# Calculated density of states near the Fermi level, distance to the site's neighbours and change in volume per atom of point defects in crystals that contain boron

Using Quantum ESPRESSO 7.5 with LDA, I calculated the density of states near the Fermi level, distance to the site's neighbours and change in volume per atom of 8 point defects in crystals that contain boron, and these are the values.

```
crystal    crystal structure                      defect  DOS within 0.4 eV of the Fermi level (states/eV per atom)  mean distance to neighbours (Å)  change in volume (%)
YB4                   P4/mbm   F-doped, cell of 40 atoms                                                      0.145                           2.0719                 1.908
YB6                    Pm-3m                     16.7% C                                                      0.232                           1.6198                -3.158
MoB2                P6_3/mmc                     12.5% C                                                      0.376                           1.6934                -1.343
LaNiBN                P4/nmm  Zn-doped, cell of 32 atoms                                                      0.407                           2.1695                 1.082
Ni2B                  I4/mcm                       25% S                                                      0.454                           2.1849                 6.825
ScRh3B                 Pm-3m                       25% C                                                      0.479                           1.9939                -0.458
Fe2CoNiB4                 Pm                      25% Al                                                      0.650                           2.3363                16.105
Fe2B                  I4/mcm                      25% Ga                                                      0.924                           2.2637                11.214
```

The largest change in volume per atom I found is that of Fe2CoNiB4 with 25% Al (16.105 %). The smallest change in volume per atom is that of YB6 with 16.7% C (-3.158 %). As a tendency, I see a larger distance to the site's neighbours in the crystals whose change in volume per atom is larger. F-doped YB4 and Zn-doped LaNiBN go against this. F-doped YB4 has the larger change in volume per atom of the two (1.908 % against 1.082 %), but its distance to the site's neighbours of 2.0719 Å is smaller than the 2.1695 Å of Zn-doped LaNiBN.